Calculated electron affinity and minimum direct gap of films with (100) faces

This table shows the electron affinity and minimum direct gap of 10 films with (100) faces. None of the values is measured: all were calculated in VASP with LAK. These calculations start from structures that had been relaxed with PBEsol, not with the method used for the values themselves.

```json
[
  {"crystal": "ZrO2(100)", "crystal structure": "P4_2/nmc", "film": "5.4 Å", "electron affinity (eV)": 1.977, "minimum direct gap (eV)": 3.05},
  {"crystal": "Al2O3(100)", "crystal structure": "–", "film": "12 Å, Al at the surface", "electron affinity (eV)": 2.031, "minimum direct gap (eV)": 5.46},
  {"crystal": "ZrHfO4(100)", "crystal structure": "Pmmn", "film": "7.1 Å", "electron affinity (eV)": 2.072, "minimum direct gap (eV)": 4.16},
  {"crystal": "KCu3S2(100)", "crystal structure": "C2/m", "film": "13.2 Å", "electron affinity (eV)": 2.899, "minimum direct gap (eV)": 0.68},
  {"crystal": "GaInAs2(100)", "crystal structure": "Pmn2_1", "film": "4.2 Å", "electron affinity (eV)": 3.498, "minimum direct gap (eV)": 1.96},
  {"crystal": "Al3Sb2P(100)", "crystal structure": "Imm2", "film": "4.2 Å", "electron affinity (eV)": 3.591, "minimum direct gap (eV)": 2.15},
  {"crystal": "Ge2Sb2Te5(100)", "crystal structure": "P-1", "film": "10.2 Å", "electron affinity (eV)": 4.185, "minimum direct gap (eV)": 0.41},
  {"crystal": "Ag2GeS3(100)", "crystal structure": "Cmc2_1", "film": "17.5 Å", "electron affinity (eV)": 4.309, "minimum direct gap (eV)": 1.53},
  {"crystal": "ZrHfSe4(100)", "crystal structure": "I-4m2", "film": "10.5 Å", "electron affinity (eV)": 5.114, "minimum direct gap (eV)": 1.27},
  {"crystal": "LiCuO2(100)", "crystal structure": "C2/m", "film": "12.5 Å", "electron affinity (eV)": 5.688, "minimum direct gap (eV)": 1.13}
]
```

There is a tendency in the table for the electron affinity to be smaller where the minimum direct gap is larger. We should not read too much into this tendency. For Ag2GeS3(100) the minimum direct gap is 1.53 eV and for KCu3S2(100) it is 0.68 eV, so Ag2GeS3(100) has the larger minimum direct gap. Its electron affinity, however, is larger, at 4.309 eV against 2.899 eV. Likewise, ZrHfSe4(100) has a larger minimum direct gap than Ge2Sb2Te5(100) (1.27 eV and 0.41 eV), and still its electron affinity is larger, at 5.114 eV for ZrHfSe4(100) and 4.185 eV for Ge2Sb2Te5(100).